Calculated Poisson's ratio, minimum optical phonon frequency and elastic constant C11 for crystals that contain chlorine

For 11 crystals that contain chlorine, the Poisson's ratio, minimum optical phonon frequency and elastic constant C11 were calculated with SevenNet-l3i5+D3(BJ), using SevenNet, and the results are collected in the following table.

```
crystal               Poisson's ratio  min. optical phonon at Γ (cm⁻¹)  C11 (GPa)
Cs3MgCl5 (I4/mcm)                0.26                             28.1       20.8
CdGeCl6 (R3)                     0.29                             48.2       36.4
Li2BiCl5 (I4/m)                  0.30                            -95.3       39.8
Rb3Cr2Cl9 (P6_3/mmc)             0.30                             23.3       28.0
Zr2BrN2Cl (R3m)                  0.30                             86.3      161.3
ScBe2N2Cl (P-6m2)                0.30                             81.0      287.0
PCl3 (P6_3)                      0.32                             31.8       11.3
Be2InN2Cl (P-6m2)                0.33                             84.3      346.9
YBe2N2Cl (P-6m2)                 0.33                             45.9      202.3
AlCuNCl (P3m1)                   0.34                             77.7      222.7
Zn2PCl (P3m1)                    0.36                             59.8       83.1
```

The highest elastic constant C11 is found for Be2InN2Cl and the lowest for PCl3. A tendency can be seen in the table: a higher minimum optical phonon frequency mostly comes with a higher elastic constant C11. Compare PCl3 with Li2BiCl5. The minimum optical phonon frequency is higher for PCl3 (31.8 cm⁻¹, against -95.3 cm⁻¹), while the elastic constant C11 of PCl3 is lower (11.3 GPa, against 39.8 GPa). Separating the 5 crystals that contain nitrogen from the others gives mean elastic constants C11 of 244.0 GPa and 36.6 GPa, respectively. Imaginary phonon frequencies are reported in the table as negative values. Any such value shows that the structure is not stable in this form.